# Results for point defects in crystals that contain niobium: density of states near the Fermi level, change in volume per atom and distance to the site's neighbours

Below are the density of states near the Fermi level, change in volume per atom and distance to the site's neighbours of 16 point defects in crystals that contain niobium. All values come from PBE calculations run in CP2K.

| crystal | crystal structure | defect | DOS within 0.4 eV of the Fermi level (states/eV per atom) | change in volume (%) | mean distance to neighbours (Å) |
|---|---|---|---|---|---|
| Nb4AlC3 | P6_3/mmc | 12.5% Hf | 0.2 | 1.2 | 2.212 |
| TaNbC | P2/m | 12.5% Cl, +1% biaxial strain in the (001) plane | 0.4 | 1.8 | 2.372 |
| Nb3VN4 | P-6m2 | 25% C | 0.4 | 1.1 | 2.190 |
| Nb3W2C2N3 | P3m1 | 25% B | 0.3 | 0.9 | 2.253 |
| SrNbRu2Si2 | P4mm | 12.5% Bi | 0.6 | 1.7 | 2.944 |
| NbSb2 | C2/m | 8.33% W | 0.3 | −0.5 | 2.944 |
| TiNbAlC | P-3m1 | 25% N | 0.4 | −1.0 | 2.195 |
| NbSF2 | P4/mmm | 25% Ta | 0.5 | −0.5 | 2.004 |
| TaNbAl6 | C2/m | 8.33% Sn | 0.3 | 3.1 | 2.938 |
| ZrNbCN | R3m | 14.3% B | 0.3 | 0.7 | 2.282 |
| TaNb3As2P2 | Cm | 16.7% S | 0.3 | −0.2 | 2.561 |
| TiTaNb2N4 | P3m1 | 6.25% C, +1.5% biaxial strain in the (0001) plane | 0.3 | −0.1 | 2.161 |
| Ti4NbN5 | R-3m | 20% O | 0.5 | 1.0 | 2.218 |
| NbC | I4/mmm | 25% S, +1.6% biaxial strain in the (001) plane | 0.5 | 12.8 | 2.491 |
| Nb4InC3 | P6_3/mmc | 25% Zn | 0.3 | −1.2 | 3.030 |
| NbN | WC type | 25% Bi | 0.4 | 13.6 | 2.472 |

Knowing the change in volume per atom of a crystal here says little about its distance to the site's neighbours. Of the crystals listed, 3 contain titanium. Their mean distance to the site's neighbours is 2.191 Å, while the others average 2.515 Å. Of the crystals in the table, Nb4InC3 with 25% Zn has the largest distance to the site's neighbours, at 3.030 Å, and NbSF2 with 25% Ta has the smallest distance to the site's neighbours, at 2.004 Å.